### Computed change in volume per atom and distance to the site's neighbours of point defects in crystals that contain molybdenum

This table covers 11 point defects in crystals that contain molybdenum. For each crystal it gives change in volume per atom and distance to the site's neighbours, as calculated with SevenNet-0 in SevenNet 0.13.0.

```
crystal,crystal structure,defect,change in volume (%),mean distance to neighbours (Å)
TiTa2MoC2,P3m1,"W-doped, cell of 24 atoms",-0.6,2.13
TaMoN2,P-3m1,"Mn-doped, cell of 36 atoms",0.1,2.20
MoSi2,Fmmm,"Nb-doped, +0.75% biaxial strain in the (110) plane, cell of 27 atoms",1.0,2.66
CrW2MoN4,P-3m1,"V-doped, cell of 32 atoms",-0.9,2.22
Mo2C,Pbcn,12.5% Si,2.2,2.47
NbAl10Mo,P312,"Ga-doped, cell of 36 atoms",0.1,2.83
Ba3SrMo4O16,P1,"F-doped, cell of 48 atoms",-0.2,2.06
Al5CuWMo,P4/mmm,"Mn-doped, cell of 32 atoms",-0.5,2.70
Co3Mo,P6_3/mmc,"W-doped, cell of 24 atoms",0.0,2.56
Nb3Mo3N4,P4mm,25% C,1.2,2.19
W2MoSi6,Immm,5.56% Ge,0.7,2.66
```

The distance to the site's neighbours ranges from 2.06 Å for F-doped Ba3SrMo4O16 to 2.83 Å for Ga-doped NbAl10Mo. Across this table, knowing the change in volume per atom of a crystal says little about its distance to the site's neighbours. Averaged over the 3 crystals that contain nitrogen, the distance to the site's neighbours is 2.20 Å. Averaged over the others, it is 2.51 Å.